Densities for a set of crystals of space group Pm-3m

Calculated values of the densities follow for 8 crystals of space group Pm-3m. The method is RPBE, and the program is the unnamed code. The mean atomic mass comes from the formula alone, not from the calculations.

| crystal | density (g/cm³) | mean atomic mass (u) |
|---|---|---|
| Lu | 8.319 | 175 |
| Mn | 7.411 | 55 |
| Pd | 9.579 | 106 |
| Fe | 7.742 | 56 |
| Si | 2.840 | 28 |
| P | 3.471 | 31 |
| Cu | 7.272 | 64 |
| Ta | 14.289 | 181 |

In most cases, a crystal whose mean atomic mass is higher also has a higher density. Lu and Pd run against this tendency. Lu has the higher mean atomic mass, 175 u against 106 u, but its density, 8.319 g/cm³, is lower than the 9.579 g/cm³ of Pd. Density equals mean atomic mass over volume per atom. For Lu the mean atomic mass is larger than for Pd, but the volume per atom is also larger, 34.9 Å³ against 18.4 Å³, and by a greater factor. Hence Lu is the less dense crystal. The density ranges from 2.840 g/cm³ for Si to 14.289 g/cm³ for Ta.